This table gives computed c-axis phonon-limited resistivity at 300 K and elastic constant C44 for 10 crystals that contain palladium. The calculations used PBEsol as implemented in the unnamed code.

\begin{tabular}{lrrr}
\hline
crystal & structure & c-axis phonon-limited resistivity at 300 K (μΩ cm) & C44 (GPa) \\
\hline
PdPtTe4 & P-3m1 & 21.50 & 32 \\
Ag2AuPd & P-6m2 & 3.20 & 36 \\
Y3Zn2Pd & P4/mmm & 71.12 & 42 \\
InAuPdSb & P3m1 & 22.31 & 48 \\
Pd5Pt3 & R-3m & 9.64 & 56 \\
InAuPd2 & P-3m1 & 8.41 & 57 \\
HfPdRuSi2 & I-4m2 & 15.10 & 74 \\
NiPdSn2 & P-3m1 & 18.96 & 76 \\
Zr3Al3Ag2Pd & P-62m & 35.92 & 88 \\
Zr3Al3PdIr2 & P-62m & 21.27 & 99 \\
\hline
\end{tabular}

The c-axis phonon-limited resistivity at 300 K reaches its maximum of 71.12 μΩ cm for Y3Zn2Pd. Its minimum, 3.20 μΩ cm, belongs to Ag2AuPd. In this set, the c-axis phonon-limited resistivity at 300 K does not follow the elastic constant C44 in any clear way.